Minimum direct gaps of crystals of three elements

Take 9 crystals of three elements. Their minimum direct gaps were worked out with GLLB-SC in GPAW, and that is what the table shows. Before any of this, the structures had been relaxed with a different method, PBEsol. The mean atomic mass isn't a result of the calculations. It follows directly from the formula.

| crystal | structure | minimum direct gap (eV) | mean atomic mass (u) |
|---|---|---|---|
| Ba4Sb2O | I4/mmm | 1.666 | 115.55 |
| InCuO2 | R-3m | 2.020 | 52.59 |
| NbFeSb | half-Heusler | 2.038 | 90.17 |
| Al4AsP3 | Pm | 2.543 | 34.47 |
| TiCu4S4 | I-42m | 2.900 | 47.81 |
| KNO3 | R3m | 5.575 | 20.22 |
| YTaO4 | P2_1 | 5.716 | 55.64 |
| KNaS | Pnma | 5.933 | 31.38 |
| NaBH4 | P4_2/nmc | 10.378 | 6.31 |

If you run down the column, NaBH4 has the largest minimum direct gap at 10.378 eV, and Ba4Sb2O has the smallest at 1.666 eV. If you sort by minimum direct gap, the mean atomic masses tend to drop as you go, so a larger minimum direct gap mostly goes with a lower mean atomic mass. The tendency does not hold for every pair. YTaO4 has the larger minimum direct gap (5.716 eV against 2.543 eV for Al4AsP3), yet its mean atomic mass of 55.64 u is higher than that of Al4AsP3, at 34.47 u.